Below are 16 crystals that contain gallium with their elastic constant C11, formation energy, elastic constant C33 and elastic constant C44. The values come from PET-OMat-S calculations in UPET.

```
crystal,structure,C11 (GPa),formation energy (eV/atom),C33 (GPa),C44 (GPa)
YSc2Ga2N5,R3m,338,-1.09,363.95,59.7
Ga4InN5,R3m,290,-0.36,337.08,77.8
AlGaNiRu,P4mm,247,-0.52,280.54,88.9
Al3GaB2P6,P31m,178,-0.35,238.32,51.6
ZnGa2SnN4,I-42m,210,-0.25,221.69,117.9
Ti4GaBiC2,P-6m2,240,-0.64,183.25,65.5
Al2GaCu2,P3m1,142,-0.13,176.67,24.8
Al4GaCu5,P4/mmm,93,-0.13,171.36,55.5
AlGa5As6,R3,115,-0.35,134.63,32.4
Lu3Mn3Ga2Si,P-6,125,-0.39,116.99,72.7
GaIn2SbP2,P3m1,78,-0.14,106.93,22.9
Al3Ga4Sb7,R3m,90,-0.14,96.14,25.6
Ga2CdSiAs4,I-42m,90,-0.21,85.14,42.0
TbYGa4,P6/mmm,164,-0.65,75.01,57.2
GaAuBi2,P3m1,40,0.13,69.98,1.9
GaCu2AgSe4,I-42m,72,-0.28,64.73,17.2
```

There is a general tendency for the formation energy to decrease as the elastic constant C11 increases. The tendency does not hold for Al2GaCu2 and GaCu2AgSe4. Although Al2GaCu2 has the higher elastic constant C11 of the two (142 GPa, 72 GPa), its formation energy of -0.13 eV/atom is higher than the -0.28 eV/atom of GaCu2AgSe4.

The tendency also fails for Ga4InN5 and TbYGa4. Although Ga4InN5 has the higher elastic constant C11 of the two (290 GPa, against 164 GPa for TbYGa4), its formation energy is higher: -0.36 eV/atom as opposed to -0.65 eV/atom. The mean formation energy is -0.57 eV/atom over the 3 crystals that contain nitrogen and -0.29 eV/atom over the remainder.